**Crystals that contain ruthenium: mean nearest-neighbour distance, formation energy and density**

The table covers 11 crystals that contain ruthenium. Its columns give the mean nearest-neighbour distance, formation energy and density, computed with LDA in SIESTA.

| crystal | structure | mean nearest-neighbour distance (Å) | formation energy (eV/atom) | density (g/cm³) |
|---|---|---|---|---|
| IrRu | WC type | 2.6448 | -0.034 | 18.1 |
| Co5RuW2 | Amm2 | 2.4748 | -0.166 | 13.9 |
| Ru3Mo3P2 | Pm | 2.4212 | -0.177 | 9.8 |
| Ni2Ru5Si2Ge2 | P3m1 | 2.4396 | -0.203 | 9.5 |
| TiNb4Ru5 | P4/mmm | 2.6809 | -0.304 | 10.2 |
| PtIr2RuSi4 | Pm | 2.3983 | -0.707 | 11.9 |
| Al3NiRu2 | Pmmm | 2.4991 | -0.723 | 7.6 |
| Al3RhRu2 | Pmmm | 2.5554 | -0.823 | 8.3 |
| ZrRuN2 | C2/m | 2.1293 | -1.360 | 8.9 |
| Ru3WO8 | P2/m | 1.9224 | -1.741 | 8.2 |
| Sr2HfRuO6 | P4/mcc | 2.0952 | -3.162 | 7.4 |

IrRu has the highest density in the table, at 18.1 g/cm³. Sr2HfRuO6 has the lowest density, at 7.4 g/cm³. Compare the density with the formation energy. In most cases the crystal whose density is higher also has the higher formation energy. PtIr2RuSi4 is an exception. Its density is higher than that of Ru3Mo3P2 (11.9 g/cm³ against 9.8 g/cm³). Yet its formation energy is lower: -0.707 eV/atom against -0.177 eV/atom.